# Distance to the site's neighbours and change in volume per atom, computed for point defects in crystals that contain selenium

This table lists distance to the site's neighbours and change in volume per atom for 12 point defects in crystals that contain selenium, all calculated with rVV10 in the unnamed code.

| crystal | crystal structure | defect | mean distance to neighbours (Å) | change in volume (%) |
|---|---|---|---|---|
| Sn2SeS | Pmn2_1 | 25% Al | 2.4270 | −2.5 |
| Bi4Te3Se3 | Cm | Si-doped, cell of 30 atoms | 2.9858 | −1.6 |
| W2Se3S | P3m1 | N-doped, cell of 24 atoms | 2.0304 | −1.1 |
| BiSb5Te6Se3 | Cm | Zn-doped, cell of 30 atoms | 3.0050 | −1.1 |
| GeSnSe2 | Pmn2_1 | Cl-doped, cell of 32 atoms | 2.8938 | −0.6 |
| W4Te7Se | Cm | 7.14% Sb | 2.8032 | −0.3 |
| TaSe2 | P6_3/mmc | Nb-doped, cell of 24 atoms | 2.6419 | 0.1 |
| Pt5Te2Se8 | C2/m | Sb-doped, cell of 30 atoms | 2.6944 | 0.8 |
| InSe | R3m | Ca-doped, cell of 28 atoms | 2.8832 | 0.9 |
| ZrTiSe4 | P2/m | 6.25% Bi | 3.0188 | 1.3 |
| GaInSeS | P-6m2 | Sb-doped, cell of 32 atoms | 2.6173 | 1.4 |
| WSe2 | P6_3/mmc | Al-doped, cell of 24 atoms | 2.5724 | 1.5 |

If you try to line up change in volume per atom against distance to the site's neighbours here, no pattern really shows up. Al-doped WSe2 has the largest change in volume per atom here, 1.5 %. At the other end is Sn2SeS with 25% Al, with −2.5 %.